## Exercise: net spin moments per atom for crystals that contain lithium

This exercise uses 9 crystals that contain lithium. Their net spin moments per atom come from calculations with PBE+U in SIESTA. All structures were first relaxed. This was done with PBEsol. The mean atomic mass does not come from the calculations. It is found from the formula alone.

```
crystal    structure  net moment per atom (μB)  mean atomic mass (u)
Li2VAlO4        Pmmn                      0.25                    19
LiFeS2O8        C2/m                      0.42                    21
LiFeP2O7        P2_1                      0.45                    22
LiTiV2O6          Cm                      0.30                    25
NaLiMn3O6         C2                      0.45                    26
KLiMn3O6          C2                      0.45                    28
RbLiMn3O6         C2                      0.45                    32
LiMnRhO4        Imma                      0.43                    33
CsLiMn3O6         C2                      0.27                    36
```

Compare the net spin moment per atom with the mean atomic mass. No clear pattern appears.